This table records the formation energy and lattice parameter a calculated for 8 crystals with the rock-salt structure that contain silicon. Quantum ESPRESSO was used with PBE throughout.

```json
[
  {"crystal": "SiPb", "formation energy (eV/atom)": 0.54, "a (Å)": 5.8587},
  {"crystal": "SiC", "formation energy (eV/atom)": 0.47, "a (Å)": 4.0547},
  {"crystal": "InSi", "formation energy (eV/atom)": 0.43, "a (Å)": 5.6435},
  {"crystal": "SiSn", "formation energy (eV/atom)": 0.35, "a (Å)": 5.6564},
  {"crystal": "CaSi", "formation energy (eV/atom)": 0.21, "a (Å)": 6.0491},
  {"crystal": "NiSi", "formation energy (eV/atom)": 0.03, "a (Å)": 4.7407},
  {"crystal": "VSi", "formation energy (eV/atom)": 0.00, "a (Å)": 4.8859},
  {"crystal": "TiSi", "formation energy (eV/atom)": -0.45, "a (Å)": 5.0917}
]
```

No crystal in the table had a formation energy above that of SiPb, which was 0.54 eV/atom, or below that of TiSi, which was −0.45 eV/atom. The lattice parameter a and the formation energy appeared unrelated across the table.